This table gives calculated density and mean nearest-neighbour distance for 14 crystals of space group Pmm2. The method is PET-OMAD-S, and the program is UPET 0.3.1. No calculation enters the mean atomic mass, which is fixed by the formula of each crystal.

```
crystal,density (g/cm³),mean nearest-neighbour distance (Å),mean atomic mass (u)
TaWC2,15.0,2.204,97.20
Ag3AuPb3Sb,11.3,2.934,157.99
HfTa3Si4,10.8,2.639,104.21
ZrHfTi3W3Si8,8.1,2.604,74.34
Pb2SeS,8.0,2.979,131.36
Ta3NbO10,7.6,1.922,56.84
Ba2TaBiO6,7.3,2.126,76.06
ZnHgTeS,6.7,2.487,106.41
AlGa3Sb2N2,5.7,2.148,63.46
WMoO6,5.6,1.817,46.97
AlGa2InSbAs3,5.1,2.508,78.47
AlGaIn2As4,5.1,2.513,78.25
Ga3AlAs4,4.9,2.453,66.98
AlGaPN,3.9,2.063,35.42
```

Of all entries, Pb2SeS shows the largest mean nearest-neighbour distance and WMoO6 the smallest mean nearest-neighbour distance. The mean nearest-neighbour distance and the mean atomic mass tend to rise together: a larger mean nearest-neighbour distance usually comes with a higher mean atomic mass. Compare ZrHfTi3W3Si8 with TaWC2: a larger mean nearest-neighbour distance for ZrHfTi3W3Si8 (2.604 Å against 2.204 Å) comes with a lower mean atomic mass (74.34 u against 97.20 u).